The following table presents calculated values of the densities of states near the Fermi level for 9 crystals that contain niobium. The calculations were performed in FLEUR with LDA. Structural relaxation had been carried out beforehand with PBEsol, and the resulting structures were used without further change. Whereas the other quantities were calculated, the mean atomic mass is fixed by the chemical formula.

| crystal | structure | DOS within 0.2 eV of the Fermi level (states/eV per atom) | mean atomic mass (u) |
|---|---|---|---|
| TaNb7 | I4/mmm | 1.489 | 103.91 |
| ZrTi2NbSi4 | Pmmm | 0.565 | 49.03 |
| NbMo3 | P2/m | 0.502 | 95.19 |
| TiNbMoN3 | P3m1 | 0.441 | 46.46 |
| Ti3NbN4 | Pm-3m | 0.422 | 36.57 |
| Zr2TiNbN4 | Pmmm | 0.394 | 47.41 |
| NbMo3C2N2 | P3m1 | 0.339 | 54.10 |
| TaNb3N4 | P-6m2 | 0.195 | 64.46 |
| Ta4NbN5 | Amm2 | 0.051 | 88.67 |

There is no evident relation in this table between the density of states near the Fermi level of a crystal and its mean atomic mass.